I ran vdW-DF-C09 calculations in SIESTA 5.4.2 for 7 crystals of three elements. The table gives their formation energy, volume per atom and minimum direct gap.

```
crystal                    formation energy (eV/atom)  volume per atom (Å³)  minimum direct gap (eV)
Mg2SeS (Cm)                                     -1.43                 24.82                      2.8
Zr2GeO6 (C222)                                  -2.73                 22.04                      4.6
MgSn3O4 (I4mm)                                  -1.67                 17.27                      1.8
CdSn3O4 (C2/m)                                  -1.26                 16.11                      1.0
Ga5InN6 (Cm)                                    -0.68                 12.26                      1.2
PbTiO3 (cubic perovskite)                       -2.60                 12.20                      1.7
MgZn5O6 (P3m1)                                  -1.85                 11.87                      1.2
```

The volume per atom of Mg2SeS is the largest here, 24.82 Å³. The volume per atom of MgZn5O6 is the smallest, 11.87 Å³. Crystals with a larger volume per atom mostly have a larger minimum direct gap as well. It is a tendency, not a strict rule. CdSn3O4 is one case that doesn't fit. Its volume per atom of 16.11 Å³ is larger than the 12.20 Å³ of PbTiO3. Its minimum direct gap of 1.0 eV is smaller than the 1.7 eV of PbTiO3.